# Effective electron mass and minimum direct gap calculated for crystals that contain tin

SIESTA calculations at the LDA level were carried out for 19 crystals that contain tin, and the resulting effective electron mass and minimum direct gap are tabulated below. The geometries used here had been relaxed with r2SCAN. The column of mean atomic masses is taken from the formulas and does not stem from the calculations.

```
crystal	mean atomic mass (u)	electron mass (mₑ)	minimum direct gap (eV)
Sr2ZrSnO6 (I4/m)	48	0.497	3.90
Ba2ZrSnO6 (Fm-3m)	58	0.452	3.87
Zn2SnF6 (P-62m)	40	0.479	3.45
BaSrHfSnO6 (Pmmm)	62	0.347	3.36
ZrHfSn2O8 (P2)	53	0.404	2.89
Si5SnC6 (R3)	28	0.379	2.56
Li2SnO3 (Cmc2_1)	30	0.454	2.16
ZrSnO3 (P4mm)	52	0.351	2.08
Si3GeSn2N8 (Pm)	36	0.349	1.89
Zr2SnPbO6 (Pmm2)	60	0.371	1.68
BaCaSn2O6 (P4/mmm)	51	0.167	1.58
ScTaSn2O6 (P4/mmm)	56	0.242	1.58
Ba3HfSn2O9 (P4/mmm)	65	0.233	1.54
BaSn2PbO6 (P4/mmm)	68	0.193	1.39
Zr3Sn3N8 (R3)	53	0.285	1.18
SnC (P6_3mc)	65	0.103	1.14
SnO2 (rutile)	50	0.169	0.75
ZnAg2SnS4 (Pmn2_1)	66	0.095	0.36
ZnSn2Pb3S6 (P4mm)	93	0.306	0.31
```

The minimum direct gap is mostly larger where the effective electron mass is larger. An exception is formed by ZnSn2Pb3S6 and BaCaSn2O6: the effective electron mass of ZnSn2Pb3S6 (0.306 mₑ) is larger than that of BaCaSn2O6 (0.167 mₑ), yet its minimum direct gap (0.31 eV) is smaller than that of BaCaSn2O6 (1.58 eV). A further exception is given by Li2SnO3 and BaSrHfSnO6. The effective electron mass of Li2SnO3 (0.454 mₑ) is larger than that of BaSrHfSnO6 (0.347 mₑ), yet the minimum direct gap of Li2SnO3 (2.16 eV) is smaller than that of BaSrHfSnO6 (3.36 eV).